Crystals that contain boron: calculated formation energy, volume per atom and density

For 8 crystals that contain boron, the formation energy, volume per atom and density were determined by calculation. The method was MACE-MPA-0 and the code was MACE 0.3.16. The mean atomic mass requires no calculation, as it is fixed by the chemical formula.

```
crystal      structure  formation energy (eV/atom)  volume per atom (Å³)  mean atomic mass (u)  density (g/cm³)
Co2NiB            Pnma                      -0.192                   9.4                 46.84            8.281
YNiBC           P4/nmm                      -0.555                  12.1                 42.61            5.827
B6P               R-3m                      -0.191                   9.0                 13.69            2.518
ScB3N4           P-43m                      -0.683                   7.8                 16.68            3.553
Pt2B          P6_3/mmc                      -0.196                  13.2                133.66           16.846
Hf2Co3Pt3B2       P4mm                      -0.534                  13.4                114.06           14.136
AlB2P3            P3m1                      -0.239                  14.3                 23.59            2.737
MnCo2B            Pnma                      -0.243                   9.6                 45.90            7.899
```

Of the crystals considered, B6P has the highest formation energy, at -0.191 eV/atom, whereas ScB3N4 has the lowest, at -0.683 eV/atom. No clear relationship between the formation energy and the density emerges from this table. Comparing Co2NiB with B6P, the formation energy is almost unchanged (-0.192 eV/atom and -0.191 eV/atom), yet the density separates them clearly, with 8.281 g/cm³ and 2.518 g/cm³.